Crystals of space group P4/mmm compared by density and volume per atom

The table lists the density and volume per atom of 20 crystals of space group P4/mmm, calculated with PET-OMat-S in UPET 0.3.1. We take the mean atomic mass from the chemical formula. No calculation is needed for it.

| crystal | density (g/cm³) | volume per atom (Å³) | mean atomic mass (u) |
|---|---|---|---|
| CoNiPt2 | 15.746 | 13.4 | 126.95 |
| AuBi | 13.988 | 24.1 | 202.97 |
| TiTaN2 | 10.394 | 10.3 | 64.21 |
| CdHgO2 | 9.965 | 14.4 | 86.25 |
| Mn5Co4Pt | 9.490 | 12.3 | 70.55 |
| MnCrCoRh | 8.677 | 12.9 | 67.19 |
| TiMnPb2O6 | 8.315 | 12.2 | 61.32 |
| VGaCo2 | 8.223 | 12.0 | 59.63 |
| DyGa5Co | 7.771 | 17.4 | 81.44 |
| Fe6SiGe | 7.729 | 11.7 | 54.47 |
| SnPb3Se4 | 7.432 | 29.5 | 132.02 |
| ZrWSe4 | 7.364 | 22.2 | 98.49 |
| Sc2InBiN4 | 7.272 | 13.4 | 58.72 |
| La2FeCoO6 | 6.909 | 11.7 | 48.86 |
| CoNiSi2Ge2 | 6.250 | 14.1 | 53.18 |
| Zn4As2S | 5.292 | 19.9 | 63.35 |
| NaBiS2 | 5.267 | 23.3 | 74.02 |
| RbYV2O6 | 5.215 | 11.9 | 37.23 |
| Sr2SeS | 4.011 | 29.6 | 71.57 |
| Cs2SnPbCl6 | 3.631 | 36.8 | 80.44 |

In most cases, a crystal with a higher mean atomic mass also shows a larger volume per atom. CoNiPt2 runs against this tendency: its mean atomic mass is higher than that of Sr2SeS (126.95 u against 71.57 u), yet its volume per atom is smaller (13.4 Å³ against 29.6 Å³). Of all entries, Cs2SnPbCl6 has the largest volume per atom, at 36.8 Å³, and TiTaN2 the smallest volume per atom, at 10.3 Å³.